Calculated Poisson's ratio and density for crystals that contain germanium

The table below lists the Poisson's ratio and density of 15 crystals that contain germanium. All values were calculated with PET-OMat-S in UPET 0.3.1.

```
crystal,Poisson's ratio,density (g/cm³)
CrCuGe2O6 (R3),0.28,5.8
Pd2SiGe (P2_1/c),0.34,8.2
Ti2V2Si3Ge (Fmm2),0.31,5.1
Ge3Pb (C2/m),0.28,6.2
TiNbSiGe (Cm),0.31,6.2
NiPd2IrGe2 (P-4m2),0.38,11.3
GaIr2Ge (Pmc2_1),0.34,14.1
Ni6Si5Ge (Pmm2),0.36,6.6
Si3Ge2Pb3C4 (Cm),0.33,6.9
TiCo6Si3Ge3 (P-6m2),0.24,7.3
Zn2GeSnN4 (Pc),0.27,6.1
MnFe2Ge (Heusler),0.31,8.7
NiPdGe (P3m1),0.42,9.4
Co2Pt2SiGe (Pm),0.38,12.7
Si3Ge3N8 (R-3m),0.19,5.3
```

The density spans a range from 5.1 g/cm³ for Ti2V2Si3Ge up to 14.1 g/cm³ for GaIr2Ge. These are the lowest and highest values in the table. The Poisson's ratio and the density tend to go together here. In most cases, a crystal whose Poisson's ratio is higher also has a density that is higher, although there can be exceptions.

Ti2V2Si3Ge does not follow this pattern. Its Poisson's ratio of 0.31 is higher than the 0.24 of TiCo6Si3Ge3, yet its density, 5.1 g/cm³, is lower than that of TiCo6Si3Ge3 (7.3 g/cm³). Let us look at one more case that does not follow the pattern. For Ni6Si5Ge the Poisson's ratio is 0.36 and for MnFe2Ge it is 0.31, so Ni6Si5Ge has the higher Poisson's ratio. Even so, its density of 6.6 g/cm³ is lower than the value of 8.7 g/cm³ for MnFe2Ge.